**Films that contain oxygen: surface energy, mean nearest-neighbour distance and electron affinity**

20 films that contain oxygen. Columns: surface energy, mean nearest-neighbour distance and electron affinity. Values calculated with LDA, run in SIESTA 5.4.2.

```
crystal        crystal structure    film  surface energy (J/m²)  mean nearest-neighbour distance (Å)  electron affinity (eV)
SnO2(001)                   Pbcn   5.3 Å                   1.67                                2.010                    6.62
GeO2(100)                 rutile   9.0 Å                   1.37                                1.857                    6.59
In2O3(0001)                 R-3c   9.7 Å                   1.44                                2.078                    5.60
Cd2SnO4(010)                Pbam  14.9 Å                   1.34                                2.113                    5.50
CaMnO3(100)                 Pnma  10.6 Å                   1.54                                1.902                    5.31
MgGeO3(001)                 Pnma   7.4 Å                   1.69                                1.899                    5.24
In2CO(11-20)               P-6m2   7.7 Å                   0.97                                2.162                    4.83
Rh2O3(0001)                 R-3c   9.3 Å                   1.94                                1.954                    4.75
ZnO(10-10)              wurtzite   5.6 Å                   1.34                                1.868                    4.75
SiO2(001)                 rutile   6.7 Å                   3.53                                1.697                    4.70
TiO2(001)                   Pbcn   4.9 Å                   1.37                                1.800                    4.70
ZrTiO4(001)               I4_1/a   7.8 Å                   1.44                                1.873                    4.36
HfTiO4(100)                I-4m2   9.7 Å                   1.12                                1.909                    4.27
ZrHfO4(010)                   Pc  10.1 Å                   2.23                                2.042                    3.79
Bi2SeO2(101)              I4/mmm  11.2 Å                   0.78                                2.380                    3.47
HfSO(001)                  P2_13   8.4 Å                   1.86                                2.125                    3.18
MgO(110)               rock salt  13.4 Å                   2.72                                2.049                    2.39
BaHfO2(11-20)                R3m   5.5 Å                   0.47                                2.079                    1.75
CaSO4(001)                  Cmcm   7.0 Å                   0.57                                1.617                    1.41
K2PdO2(010)                 Immm   5.3 Å                   0.66                                2.173                    1.01
```

No clear relation between mean nearest-neighbour distance and surface energy in this table. Range of mean nearest-neighbour distance: from 1.617 Å for CaSO4(001) to 2.380 Å for Bi2SeO2(101).